Point defects in crystals that contain chromium: maximum atomic spin moment and maximum gap near the Fermi level

We begin with a table of 14 point defects in crystals that contain chromium and their maximum atomic spin moment and maximum gap near the Fermi level. The values come from calculations with PBE, carried out in Quantum ESPRESSO.

<table>
<tr><th>crystal</th><th>crystal structure</th><th>defect</th><th>max. spin moment of an atom (μB)</th><th>max. gap near the Fermi level (eV)</th></tr>
<tr><td>MgCr2O4</td><td>I4_1/amd</td><td>Cr-on-Mg antisite, cell of 28 atoms</td><td>2.8</td><td>0.2</td></tr>
<tr><td>ZnCr2S4</td><td>spinel</td><td>Mg-doped, cell of 28 atoms</td><td>2.7</td><td>0.3</td></tr>
<tr><td>CrGeTe3</td><td>–</td><td>Fe-doped, sheet, cell of 30 atoms</td><td>3.0</td><td>0.4</td></tr>
<tr><td>Cr3FeO6</td><td>R3</td><td>Li interstitial, cell of 41 atoms</td><td>3.5</td><td>0.4</td></tr>
<tr><td>LaCrO3</td><td>R-3c</td><td>Fe-doped, cell of 30 atoms</td><td>3.6</td><td>0.6</td></tr>
<tr><td>KCrS2</td><td>R-3m</td><td>S vacancy, cell of 27 atoms</td><td>3.1</td><td>0.6</td></tr>
<tr><td>CrF3</td><td>R-3c</td><td>S-doped, cell of 32 atoms</td><td>2.4</td><td>0.8</td></tr>
<tr><td>NaCrSeS</td><td>R3m</td><td>Na vacancy, cell of 27 atoms</td><td>2.7</td><td>0.9</td></tr>
<tr><td>ZnCr2O4</td><td>I4_1/amd</td><td>N-doped, cell of 28 atoms</td><td>2.4</td><td>0.9</td></tr>
<tr><td>LiCrSeS</td><td>R3m</td><td>S-on-Se antisite, cell of 28 atoms</td><td>2.8</td><td>0.9</td></tr>
<tr><td>CrInH2O4</td><td>Pm</td><td>Hg-doped, cell of 32 atoms</td><td>2.2</td><td>1.1</td></tr>
<tr><td>CrCl3</td><td>–</td><td>Mg-doped, sheet, cell of 32 atoms</td><td>2.6</td><td>1.6</td></tr>
<tr><td>K3NaCr2O8</td><td>P-3m1</td><td>Cr vacancy, cell of 27 atoms</td><td>1.5</td><td>1.8</td></tr>
<tr><td>Rb2KCrF6</td><td>Fm-3m</td><td>In-doped, cell of 40 atoms</td><td>2.4</td><td>2.4</td></tr>
</table>

If we compare the maximum gap near the Fermi level with the maximum atomic spin moment, we see a general tendency for a larger maximum gap near the Fermi level to come with a smaller maximum atomic spin moment. An exception is Fe-doped LaCrO3. Its maximum gap near the Fermi level (0.6 eV) is larger than that of the Cr-on-Mg antisite in MgCr2O4 (0.2 eV), while its maximum atomic spin moment (3.6 μB) is larger than that of the Cr-on-Mg antisite in MgCr2O4 (2.8 μB). The same kind of exception appears for the S vacancy in KCrS2 and Mg-doped ZnCr2S4. Although the maximum gap near the Fermi level of the S vacancy in KCrS2 (0.6 eV) is larger than that of Mg-doped ZnCr2S4 (0.3 eV), the maximum atomic spin moment of the S vacancy in KCrS2 (3.1 μB) is larger than that of Mg-doped ZnCr2S4 (2.7 μB). The maximum atomic spin moment ranges from 1.5 μB for the Cr vacancy in K3NaCr2O8 to 3.6 μB for Fe-doped LaCrO3.